### Mean nearest-neighbour distance and density of states near the Fermi level across crystals that contain germanium

This table gives mean nearest-neighbour distance and density of states near the Fermi level for 10 crystals that contain germanium. Calculations done in CP2K at the PBEsol level.

\begin{tabular}{lrr}
\hline
crystal & mean nearest-neighbour distance (Å) & DOS within 0.2 eV of the Fermi level (states/eV per atom) \\
\hline
PtGe (Pnma) & 2.50 & 0.25 \\
Pt2SiGe (Pmn2\_1) & 2.47 & 0.23 \\
CdGeBiN (P3m1) & 2.20 & 0.22 \\
Ni5Si3Ge2 (P2/m) & 2.41 & 0.42 \\
CoNi2Ge6 (I4/mmm) & 2.46 & 0.39 \\
HfTa3Si2Ge2 (Pm) & 2.58 & 0.54 \\
TiPd4Ge (P-6m2) & 2.57 & 0.72 \\
V6SiGe (P-6m2) & 2.55 & 1.20 \\
Si3Ge4Sn2C (Imm2) & 2.36 & 0.13 \\
NiRuGe2 (P4/mmm) & 2.58 & 0.54 \\
\hline
\end{tabular}

Density of states near the Fermi level runs from 0.13 states/eV per atom for Si3Ge4Sn2C up to 1.20 states/eV per atom for V6SiGe. Where the density of states near the Fermi level is higher, the mean nearest-neighbour distance is mostly larger as well. V6SiGe is an exception with respect to HfTa3Si2Ge2. Its density of states near the Fermi level is higher (1.20 states/eV per atom against 0.54 states/eV per atom), but its mean nearest-neighbour distance is smaller (2.55 Å against 2.58 Å).